# Computed mean nearest-neighbour distance and work function for films with (0001) faces

Here are 9 films with (0001) faces. We calculated their mean nearest-neighbour distance and work function with PBEsol, using SIESTA.

```
crystal          crystal structure                     film  mean nearest-neighbour distance (Å)  work function (eV)
Mg3Sn(0001)                      –  13 Å, Mg at the surface                                 3.10                3.33
Zr(0001)                       hcp                   10.3 Å                                 3.03                3.63
Cd(0001)                       hcp                   15.9 Å                                 3.02                3.94
Mg9Zn6Sn5(0001)                  –  13 Å, Zn at the surface                                 2.90                3.92
Hf5Ga4Sn6(0001)                  –  13 Å, Ga at the surface                                 2.86                3.58
CrSn2(0001)                      –  10 Å, Cr at the surface                                 2.83                4.00
Ti3Ag(0001)               P6_3/mmc                    4.8 Å                                 2.75                3.83
Te5S2(0001)                      –   14 Å, S at the surface                                 2.63                5.39
Ru(0001)                       hcp                    6.4 Å                                 2.58                4.86
```

For the mean nearest-neighbour distance, the two ends are Mg3Sn(0001) at 3.10 Å and Ru(0001) at 2.58 Å. Put the mean nearest-neighbour distance next to the work function. Mostly, when one goes up, the other goes down. Here's an exception. The mean nearest-neighbour distance of Cd(0001), 3.02 Å, is larger than the 2.86 Å of Hf5Ga4Sn6(0001). Even so, the work function of Cd(0001) is larger: 3.94 eV, where Hf5Ga4Sn6(0001) has 3.58 eV.